For 15 crystals of three elements the table gives mean nearest-neighbour distance and density. The numbers were calculated with MACE-MPA-0, run in MACE. The formula alone gives the mean atomic mass. It does not depend on the calculations.

| crystal | structure | mean nearest-neighbour distance (Å) | mean atomic mass (u) | density (g/cm³) |
|---|---|---|---|---|
| CrWO6 | Pmma | 1.75 | 41.5 | 4.5 |
| NbSi4C5 | P3m1 | 1.92 | 26.5 | 3.9 |
| Hf2GeO6 | Immm | 2.11 | 58.4 | 9.4 |
| Ni2AsP | Amm2 | 2.35 | 55.8 | 6.8 |
| HfNiSi2 | Pmn2_1 | 2.45 | 73.3 | 8.7 |
| MnNiGe | P6_3/mmc | 2.47 | 62.1 | 7.9 |
| GaSbSe3 | Cc | 2.48 | 85.7 | 4.7 |
| HfTi3Si4 | Pm | 2.49 | 54.3 | 5.9 |
| AlCo2W | P4/mmm | 2.50 | 82.2 | 11.1 |
| GaIn3As4 | Amm2 | 2.59 | 89.2 | 5.2 |
| HfTa3Si4 | Pmma | 2.61 | 104.2 | 10.8 |
| TiAl8Pt3 | C222 | 2.64 | 70.7 | 7.0 |
| AgSbS2 | R-3m | 2.79 | 73.4 | 5.6 |
| ZrCdSb2 | P3m1 | 2.86 | 111.8 | 6.0 |
| Sr4BiSb | Cmmm | 3.44 | 113.5 | 4.9 |

On the whole, the crystals with a larger mean nearest-neighbour distance are also the ones with a higher mean atomic mass. Take TiAl8Pt3 and GaSbSe3: the mean nearest-neighbour distance is larger for TiAl8Pt3 (2.64 Å against 2.48 Å), but the mean atomic mass is lower (70.7 u against 85.7 u).

HfTi3Si4 and HfNiSi2 likewise go against the tendency. Although HfTi3Si4 has a larger mean nearest-neighbour distance than HfNiSi2 (2.49 Å and 2.45 Å), the mean atomic mass of HfTi3Si4 is lower (54.3 u and 73.3 u). Sr4BiSb has the largest mean nearest-neighbour distance in the table, 3.44 Å, while CrWO6 has the smallest, 1.75 Å.